This table covers 11 films that contain silicon. It shows ionisation energy, band gap and electron affinity. These were computed with HSE03, using VASP. Geometry: relaxed with PBE before the calculations shown here.

| crystal | crystal structure | film | ionisation energy (eV) | band gap (eV) | electron affinity (eV) |
|---|---|---|---|---|---|
| SiGeO4(100) | Cmmm | 12.3 Å | 9.2 | 3.99 | 5.195 |
| SiO2(010) | Pna2_1 | 14.3 Å | 9.1 | 5.16 | 3.963 |
| SiGeN2O(010) | Cm | 4.5 Å | 6.9 | 1.48 | 5.431 |
| SiC(11-20) | P-6m2 | 7.7 Å | 5.6 | 1.31 | 4.258 |
| SiC2(11-20) | P3m1 | 5.9 Å | 5.4 | 0.80 | 4.561 |
| Si3Sn(11-20) | P3m1 | 8.1 Å, H-capped | 5.1 | 1.99 | 3.067 |
| SiGe2(100) | I-4m2 | 8.0 Å, H-capped | 4.9 | 1.72 | 3.129 |
| SiGe(010) | Imm2 | 17.8 Å, H-capped | 4.8 | 1.31 | 3.443 |
| SiGe5(010) | Imm2 | 18.2 Å, H-capped | 4.6 | 0.97 | 3.669 |
| TiSiC2(11-20) | R3m | 9.6 Å | 4.5 | 1.32 | 3.219 |
| HfSiC2(11-20) | P3m1 | 8.3 Å | 3.9 | 1.17 | 2.708 |

Crystals with a higher ionisation energy mostly have a larger electron affinity as well. Si3Sn(11-20) and SiGe5(010) are one exception. The ionisation energy of Si3Sn(11-20) is higher (5.1 eV against 4.6 eV). But its electron affinity is smaller (3.067 eV against 3.669 eV).